Data for crystals that contain nitrogen: calculated volume per atom, formation energy and density

The table below lists the volume per atom, formation energy and density of 9 crystals that contain nitrogen. All values were calculated with PBE in VASP 6.6.1.

```json
[
  {"crystal": "BaCaZnN2 (Cmcm)", "volume per atom (Å³)": 19.873, "formation energy (eV/atom)": -0.51, "density (g/cm³)": 4.53},
  {"crystal": "Ga2PN (Pmc2_1)", "volume per atom (Å³)": 15.887, "formation energy (eV/atom)": -0.28, "density (g/cm³)": 4.82},
  {"crystal": "YScAl2Ga4N8 (I-4m2)", "volume per atom (Å³)": 12.605, "formation energy (eV/atom)": -0.85, "density (g/cm³)": 4.77},
  {"crystal": "TiWN (R3m)", "volume per atom (Å³)": 12.261, "formation energy (eV/atom)": -0.69, "density (g/cm³)": 11.09},
  {"crystal": "ZrHf2CN2 (C2)", "volume per atom (Å³)": 12.129, "formation energy (eV/atom)": -1.56, "density (g/cm³)": 11.14},
  {"crystal": "ZrNbCN (Pmmm)", "volume per atom (Å³)": 11.774, "formation energy (eV/atom)": -1.10, "density (g/cm³)": 7.41},
  {"crystal": "Sc7AlN8 (P2/m)", "volume per atom (Å³)": 11.179, "formation energy (eV/atom)": -1.78, "density (g/cm³)": 4.21},
  {"crystal": "Hf2RuN3 (P-3m1)", "volume per atom (Å³)": 11.069, "formation energy (eV/atom)": -1.00, "density (g/cm³)": 12.50},
  {"crystal": "HfTa2Nb4N7 (Cm)", "volume per atom (Å³)": 10.961, "formation energy (eV/atom)": -1.11, "density (g/cm³)": 10.93}
]
```

The volume per atom and the formation energy tend to go together here. Where the volume per atom is larger, the formation energy is mostly higher as well. ZrHf2CN2 and Hf2RuN3 show an exception. The volume per atom is larger for ZrHf2CN2 (12.129 Å³, against 11.069 Å³ for Hf2RuN3), yet the formation energy of ZrHf2CN2 is lower: −1.56 eV/atom against −1.00 eV/atom. The same departure from the tendency also appears for Sc7AlN8 and HfTa2Nb4N7: the volume per atom of Sc7AlN8 is larger (11.179 Å³ versus 10.961 Å³), but its formation energy is lower, at −1.78 eV/atom compared with −1.11 eV/atom. The volume per atom hardly differs between TiWN and ZrHf2CN2, at 12.261 Å³ and 12.129 Å³. Their formation energies, −0.69 eV/atom and −1.56 eV/atom, differ clearly. Among these crystals the volume per atom is largest for BaCaZnN2 and smallest for HfTa2Nb4N7, with values of 19.873 Å³ and 10.961 Å³.